**Calculated change in volume per atom and distance to the site's neighbours for point defects in crystals that contain iodine**

The following table gives the change in volume per atom and distance to the site's neighbours for 6 point defects in crystals that contain iodine. These values come from PBE+D3(BJ) calculations carried out in the unnamed plane-wave code.

```
crystal  crystal structure                                                                defect  change in volume (%)  mean distance to neighbours (Å)
KYI2F2                 R3m                                            Se-doped, cell of 24 atoms                 −1.02                           2.9908
BiI                   C2/m                                                              8.33% Te                 −0.47                           2.9576
SnPb2I6              P-3m1                                             S-doped, cell of 36 atoms                 −2.24                           2.7808
PbI2                P6_3mc                                            Bi-doped, cell of 24 atoms                  0.52                           3.1912
SbI3                   R-3  Pb-doped, −0.5% biaxial strain in the (0001) plane, cell of 32 atoms                 −0.10                           3.1641
CdPbI4                R-3m                                            Al-doped, cell of 24 atoms                 −2.14                           2.9626
```

Where the change in volume per atom is larger, the distance to the site's neighbours is usually larger too. Compared with Se-doped KYI2F2, BiI with 8.33% Te has a larger change in volume per atom (−0.47 % against −1.02 %) but a smaller distance to the site's neighbours (2.9576 Å against 2.9908 Å), contrary to the trend.